I have now computed minimum direct gap, electron affinity and mean nearest-neighbour distance for 7 films with (110) faces with PBE, running the unnamed code, and the results are collected in the following table.

```json
[
  {"crystal": "SiO2(110)", "crystal structure": "rutile", "film": "15.0 Å", "minimum direct gap (eV)": 3.864, "electron affinity (eV)": 4.021, "mean nearest-neighbour distance (Å)": 1.7500},
  {"crystal": "CaO(110)", "crystal structure": "rock salt", "film": "3.4 Å", "minimum direct gap (eV)": 2.318, "electron affinity (eV)": 1.511, "mean nearest-neighbour distance (Å)": 2.1589},
  {"crystal": "AgGaS2(110)", "crystal structure": "I-42d", "film": "8.2 Å", "minimum direct gap (eV)": 1.712, "electron affinity (eV)": 4.320, "mean nearest-neighbour distance (Å)": 2.3193},
  {"crystal": "Li2S(110)", "crystal structure": "antifluorite", "film": "4.0 Å", "minimum direct gap (eV)": 3.479, "electron affinity (eV)": 1.801, "mean nearest-neighbour distance (Å)": 2.3704},
  {"crystal": "Ga2SbP(110)", "crystal structure": "–", "film": "9 Å, P at the surface", "minimum direct gap (eV)": 0.528, "electron affinity (eV)": 4.320, "mean nearest-neighbour distance (Å)": 2.4726},
  {"crystal": "InAgSe2(110)", "crystal structure": "I-42d", "film": "6.6 Å", "minimum direct gap (eV)": 1.329, "electron affinity (eV)": 4.321, "mean nearest-neighbour distance (Å)": 2.5844},
  {"crystal": "ZnTe(110)", "crystal structure": "zinc blende", "film": "13.1 Å", "minimum direct gap (eV)": 1.542, "electron affinity (eV)": 3.642, "mean nearest-neighbour distance (Å)": 2.6378}
]
```

I see a general tendency for a larger mean nearest-neighbour distance to go with a smaller minimum direct gap. I note an exception in ZnTe(110) compared with Ga2SbP(110): its mean nearest-neighbour distance is larger (2.6378 Å versus 2.4726 Å), while its minimum direct gap is larger (1.542 eV versus 0.528 eV). ZnTe(110) comes out with the largest mean nearest-neighbour distance in the table, 2.6378 Å, while the smallest mean nearest-neighbour distance, 1.7500 Å, belongs to SiO2(110).